Here are 13 crystals that contain carbon with their bulk modulus and density. These values come from SevenNet-l3i5 calculations run in SevenNet.

| crystal | structure | bulk modulus (GPa) | density (g/cm³) |
|---|---|---|---|
| Ta3VC4 | Cmmm | 317.5 | 12.341 |
| Ta2NbC3 | C2/m | 314.9 | 12.005 |
| Hf4CN3 | Pmmm | 245.2 | 13.404 |
| Zr3HfC4 | Pm-3m | 228.7 | 7.971 |
| Ti3Mo3Si2C4 | P3m1 | 213.9 | 6.139 |
| AlFe3C | Pm-3m | 200.0 | 6.479 |
| ZnCr4GeC2 | P-6m2 | 150.1 | 6.908 |
| NbSi5SnC5 | Pm | 112.0 | 4.265 |
| ZrAlWC | P-3m1 | 105.2 | 8.437 |
| Al2SnC2 | P-3m1 | 98.4 | 4.822 |
| Zr3C | P6_322 | 86.8 | 6.133 |
| Si7Ge4PbC4 | P3m1 | 78.6 | 4.614 |
| Ge9Sn2C | Cm | 64.2 | 5.362 |

- The density ranges from 4.265 g/cm³ for NbSi5SnC5 up to 13.404 g/cm³ for Hf4CN3.
- Looking down the columns, crystals with a higher bulk modulus usually also show a higher density.
- Ti3Mo3Si2C4 and ZrAlWC go against the trend. The bulk modulus is higher for Ti3Mo3Si2C4 (213.9 GPa versus 105.2 GPa), but the density of Ti3Mo3Si2C4 (6.139 g/cm³) is lower than that of ZrAlWC (8.437 g/cm³).
- NbSi5SnC5 and Zr3C are also an exception. The bulk modulus of NbSi5SnC5 (112.0 GPa) is higher than that of Zr3C (86.8 GPa), and still the density of NbSi5SnC5 (4.265 g/cm³) is lower than the 6.133 g/cm³ of Zr3C.
- If you take the 3 entries that contain tin, their density averages 4.816 g/cm³. For the others the average is 8.443 g/cm³.